Listed below are 8 crystals that contain gallium with their elastic constant C44, maximum zone-centre phonon frequency without LO shift and estimated Vickers hardness. All values were calculated with PBEsol, using the unnamed plane-wave code.

```
crystal            C44 (GPa)  max. phonon at Γ, no LO shift (cm⁻¹)  estimated Vickers hardness (GPa)
AlGaInN3 (P6_3mc)         68                                   773                                13
AlGa2In3N6 (P3m1)         57                                   743                                11
Al4GaN5 (I-4)            172                                   717                                17
Ga6AsPN4 (P3m1)           54                                   636                                10
AlGa2In2As5 (R3m)         30                                   360                                 5
GaIn5SbP5 (P3m1)          23                                   341                                 4
Al2Ga2Sb3As (R3m)         28                                   330                                 5
Ga6SbAs5 (P3m1)           35                                   266                                 6
```

At the top of the range in maximum zone-centre phonon frequency without LO shift stands AlGaInN3, with 773 cm⁻¹. At the bottom stands Ga6SbAs5, with 266 cm⁻¹. A higher elastic constant C44 tends to go with a higher maximum zone-centre phonon frequency without LO shift, though not in every case. Ga6SbAs5 goes against this. Its elastic constant C44 is higher than that of GaIn5SbP5 (35 GPa against 23 GPa), yet its maximum zone-centre phonon frequency without LO shift is lower (266 cm⁻¹ against 341 cm⁻¹). Taking the 4 crystals that contain nitrogen, the maximum zone-centre phonon frequency without LO shift averages 717 cm⁻¹, against 324 cm⁻¹ for the remainder.